The mean nearest-neighbour distance and surface energy of films with (110) faces that contain cobalt

The table below gives the mean nearest-neighbour distance and surface energy of 11 films with (110) faces that contain cobalt, calculated with CHGNet 0.3.0 in the chgnet package.

```
crystal        crystal structure   film  mean nearest-neighbour distance (Å)  surface energy (J/m²)
Co2NiIr(110)                Pmmm  8.4 Å                                 2.47                    1.4
ZrGaCo2(110)             Heusler  8.5 Å                                 2.49                    1.1
MnFeCoNi(110)               P4mm  8.2 Å                                 2.39                    1.2
Fe3CoB2(110)                Fmm2  5.4 Å                                 2.04                    1.6
Co(110)                      fcc  5.0 Å                                 2.38                    1.7
Al2CoNi(110)              P4/mmm  8.0 Å                                 2.44                    1.2
TiCo(110)              CsCl type  8.4 Å                                 2.43                    1.1
CoPt(110)                 P4/mmm  5.6 Å                                 2.58                    1.4
Al3Co(110)                P4/mmm  5.8 Å                                 2.54                    1.0
FeCo2Si(110)             Heusler  3.9 Å                                 2.33                    1.1
TiCo2Sn(110)             Heusler  4.2 Å                                 2.41                    0.7
```

The values of mean nearest-neighbour distance span the interval between Fe3CoB2(110), with 2.04 Å, and CoPt(110), with 2.58 Å. In this table the surface energy and the mean nearest-neighbour distance show no clear relation.